For this table we calculated the density of states near the Fermi level and mean nearest-neighbour distance of 13 crystals of space group P6_3/mmc, using PBEsol as implemented in VASP 6.6.1.

<table>
<tr><th>crystal</th><th>DOS within 0.2 eV of the Fermi level (states/eV per atom)</th><th>mean nearest-neighbour distance (Å)</th></tr>
<tr><td>MgReN2</td><td>0.7</td><td>2.14</td></tr>
<tr><td>Ta3C2</td><td>0.6</td><td>2.16</td></tr>
<tr><td>Ni3As</td><td>0.9</td><td>2.49</td></tr>
<tr><td>InAuPd</td><td>0.3</td><td>2.71</td></tr>
<tr><td>Cr2AlB</td><td>0.9</td><td>2.15</td></tr>
<tr><td>CuHg3</td><td>0.3</td><td>2.82</td></tr>
<tr><td>Mg2Sc</td><td>1.1</td><td>3.20</td></tr>
<tr><td>NbP</td><td>0.5</td><td>2.43</td></tr>
<tr><td>Au3Sn</td><td>0.3</td><td>2.85</td></tr>
<tr><td>Ti3Ag</td><td>1.6</td><td>2.81</td></tr>
<tr><td>YVO3</td><td>0.3</td><td>2.02</td></tr>
<tr><td>Zr2VC</td><td>1.0</td><td>2.44</td></tr>
<tr><td>Ti2Al</td><td>1.1</td><td>2.65</td></tr>
</table>

Au3Sn and Ti3Ag have nearly the same mean nearest-neighbour distance (2.85 Å and 2.81 Å), but their densities of states near the Fermi level clearly differ: 0.3 states/eV per atom against 1.6 states/eV per atom. Knowing the mean nearest-neighbour distance of a crystal here tells you little about its density of states near the Fermi level.